Below are elastic constant C44, shear modulus, refractive index and elastic constant C12 of 8 crystals of space group F-43m, calculated with PBEsol using VASP.

| crystal | C44 (GPa) | shear modulus (GPa) | long-wavelength refractive index | C12 (GPa) |
|---|---|---|---|---|
| ZrSi5N8 | 182 | 136.72 | 2.53 | 209.7 |
| MgZrInIr | 97 | 52.78 | 4.49 | 128.5 |
| Mg4ZrSnO8 | 89 | 63.40 | 1.94 | 125.9 |
| Sc4ZnCdO8 | 79 | 64.22 | 2.14 | 125.4 |
| MgIn4CdO8 | 64 | 51.06 | 2.11 | 116.7 |
| Mg4SiPbO8 | 82 | 67.67 | 1.99 | 114.1 |
| HfGeO4 | 24 | 18.39 | 1.52 | 92.5 |
| BaTaSbO6 | 95 | 118.98 | 2.17 | 82.8 |

The elastic constant C44 and the refractive index tend to move together: higher elastic constant C44, higher refractive index. Compare Mg4ZrSnO8 and Sc4ZnCdO8: the elastic constant C44 of Mg4ZrSnO8 is higher (89 GPa against 79 GPa), while its refractive index is lower (1.94 against 2.14). The refractive index ranges from 1.52 for HfGeO4 to 4.49 for MgZrInIr.